**Calculated elastic constant C13, Poisson's ratio and formation energy for crystals that contain scandium**

Let us work through a set of 9 crystals that contain scandium. Their elastic constant C13, Poisson's ratio and formation energy were calculated with SevenNet at the SevenNet-l3i5 level and are listed below. Some of the crystals in this list exist only on paper. Calculations of this kind do not settle whether all of them can be made.

```
crystal     structure  C13 (GPa)  Poisson's ratio  formation energy (eV/atom)
ScInCdO4          R3m         87           0.3703                      -2.059
ScCuTe2          P3m1         43           0.3646                      -0.776
ScInCu2O4       P-3m1        100           0.3636                      -1.756
ScGa3Cu4O8      P-3m1        110           0.3488                      -1.575
ScZn2InO5    P6_3/mmc         84           0.3429                      -2.007
ScGa2InO6       P-3m1        125           0.3103                      -2.203
Sc3AlO6           R32        110           0.3004                      -3.352
YScAl2O6        P-3m1        143           0.2950                      -3.225
YSc2InN4        I-4m2        113           0.2549                      -1.287
```

In most rows, the Poisson's ratio is lower when the elastic constant C13 is higher. This is a tendency rather than a strict rule. A departure from this is found for ScInCu2O4 and ScZn2InO5. Although the elastic constant C13 of ScInCu2O4 is higher (100 GPa versus 84 GPa), its Poisson's ratio is higher (0.3636 versus 0.3429).